The table brings together 12 crystals of space group C2/m and their bulk modulus and minimum optical phonon frequency, every figure the result of a calculation with SevenNet-l3i5+D3(BJ), run in SevenNet 0.13.0.

```
crystal      bulk modulus (GPa)  min. optical phonon at Γ (cm⁻¹)
In4GeO8                      70                             44.9
Sc4InN5                     203                            136.3
Zr2HfSe6                     38                             53.2
Cr2CuAgO4                   139                             74.3
MgHfTiO5                    156                             83.7
Zn3Bi2S2Cl8                  36                            -50.5
YSc4N5                      193                            175.6
Cd3Bi2S2Cl8                  32                             15.1
CaMgH4O4                     54                           -335.8
MgCdCl4                      21                             68.3
AlInCu2O4                   157                            103.5
WMoTeSe3                     51                             16.6
```

YSc4N5 has the highest minimum optical phonon frequency in the table, 175.6 cm⁻¹, and CaMgH4O4 the lowest minimum optical phonon frequency, -335.8 cm⁻¹. A higher bulk modulus tends to go with a higher minimum optical phonon frequency in this table.

The comparison of CaMgH4O4 with MgCdCl4 goes against the trend. With 54 GPa to 21 GPa, CaMgH4O4 has the higher bulk modulus, but with -335.8 cm⁻¹ to 68.3 cm⁻¹, its minimum optical phonon frequency is the lower of the two. Those 3 crystals that contain magnesium come out at -61.3 cm⁻¹ for the mean minimum optical phonon frequency, and the remaining crystals at 63.2 cm⁻¹. In the table of phonon frequencies, a negative value stands for an imaginary frequency, which means the structure is not stable in this form.